## Computed densities of states near the Fermi level of crystals of space group R-3m

For 16 crystals of space group R-3m we computed the densities of states near the Fermi level at the PBE level in FLEUR. The results are given in the following table. The geometries come from an earlier relaxation with PBEsol. We list the mean atomic mass for reference. It is taken from the formula rather than computed.

| crystal | DOS within 0.2 eV of the Fermi level (states/eV per atom) | mean atomic mass (u) |
|---|---|---|
| LiDy4MnCd2 | 7.95 | 117.09 |
| V2CoRuSi2 | 0.96 | 53.01 |
| Zr2V3Fe | 0.95 | 65.19 |
| TiOF | 0.71 | 27.62 |
| FeCoSi4 | 0.59 | 37.85 |
| Al4NiRu | 0.55 | 44.62 |
| Ni3Sn2S2 | 0.50 | 68.23 |
| ZrTaW2N4 | 0.48 | 86.99 |
| ZrNb4N5 | 0.43 | 53.29 |
| LiAl2HgPd4 | 0.36 | 85.90 |
| Li4AlAgAu2 | 0.32 | 69.57 |
| ZrTiGe2 | 0.26 | 71.09 |
| Ti4WC5 | 0.24 | 43.54 |
| CoPtSi2Ge2 | 0.23 | 75.91 |
| ZrHgH6 | 0.20 | 37.23 |
| ScTaC2 | 0.14 | 62.48 |

We see no clear link between the density of states near the Fermi level and the mean atomic mass for these crystals.